The table below lists the density, mean nearest-neighbour distance and minimum direct gap of 12 crystals of three elements. All values were calculated with vdW-DF-cx using SIESTA.

| crystal | density (g/cm³) | mean nearest-neighbour distance (Å) | minimum direct gap (eV) |
|---|---|---|---|
| In5AsP4 (R3m) | 4.79 | 2.58 | 0.18 |
| AlGa2Sb3 (Imm2) | 4.96 | 2.68 | 0.32 |
| PbSnS2 (Pmc2_1) | 6.43 | 2.71 | 0.87 |
| ZrSiC2 (R3m) | 4.43 | 1.99 | 0.99 |
| Rb2TeI6 (Fm-3m) | 4.54 | 3.22 | 1.29 |
| BiSCl (P6_3mc) | 5.54 | 2.82 | 1.56 |
| MgZn2O3 (Imm2) | 4.65 | 1.98 | 1.57 |
| Cs2SnCl6 (Fm-3m) | 3.55 | 2.76 | 2.19 |
| NaLi2P (Heusler) | 1.80 | 2.73 | 2.20 |
| Lu2SeO2 (P-3m1) | 9.48 | 2.36 | 2.31 |
| La2SO2 (P-3m1) | 5.84 | 2.53 | 3.28 |
| BaTiO3 (R-3) | 5.43 | 2.06 | 3.61 |

The values of the minimum direct gap extend from 0.18 eV, obtained for In5AsP4, up to 3.61 eV, obtained for BaTiO3. The minimum direct gap and the mean nearest-neighbour distance do not appear to be related in any clear way for the crystals listed here. Averaged over the 4 crystals that contain oxygen, the minimum direct gap amounts to 2.69 eV. For the rest of the table the corresponding mean is 1.20 eV.